Computed outward shift of the neighbours, maximum shift of a host atom and gap between filled and empty levels of point defects in crystals that contain fluorine

The following table holds the outward shift of the neighbours, maximum shift of a host atom and gap between filled and empty levels of 9 point defects in crystals that contain fluorine. Each value was obtained from an r2SCAN calculation in the unnamed plane-wave code.

```
crystal  crystal structure                               defect  mean outward shift of neighbours (Å)  max. shift of a host atom (Å)  gap between filled and empty levels (eV)
MoBiF6                 R-3  Bi-on-Mo antisite, cell of 32 atoms                                  0.14                          0.552                                     2.346
CuGeF6                 P-1  Cu-on-Ge antisite, cell of 32 atoms                                  0.11                          0.288                                     0.000
CdPtF6                 R-3  Cd-on-Pt antisite, cell of 32 atoms                                  0.20                          0.204                                     0.000
BaAlGeF             P4/nmm          F vacancy, cell of 31 atoms                                  0.17                          0.192                                     0.000
CaZnBiF             P4/nmm  Ca-on-Zn antisite, cell of 32 atoms                                  0.11                          0.147                                     0.573
Cs3TeF               Pm-3m         Te vacancy, cell of 34 atoms                                  0.07                          0.078                                     0.558
ZrVF6                Fm-3m   Zr-on-V antisite, cell of 32 atoms                                  0.02                          0.074                                     0.000
KNiF3     cubic perovskite          K vacancy, cell of 39 atoms                                  0.07                          0.068                                     0.000
LiF              rock salt          F vacancy, cell of 53 atoms                                  0.04                          0.036                                     1.825
```

Of all crystals in the table, the Bi-on-Mo antisite in MoBiF6 has the largest maximum shift of a host atom, at 0.552 Å. The smallest maximum shift of a host atom belongs to the F vacancy in LiF, at 0.036 Å. On the whole, the crystals with the larger outward shift of the neighbours are also those with the larger maximum shift of a host atom. Compare the Cd-on-Pt antisite in CdPtF6 with the Bi-on-Mo antisite in MoBiF6. The outward shift of the neighbours is 0.20 Å for the Cd-on-Pt antisite in CdPtF6 and 0.14 Å for the Bi-on-Mo antisite in MoBiF6. The maximum shift of a host atom, however, is 0.204 Å for the Cd-on-Pt antisite in CdPtF6 and 0.552 Å for the Bi-on-Mo antisite in MoBiF6, so it is smaller for the Cd-on-Pt antisite in CdPtF6.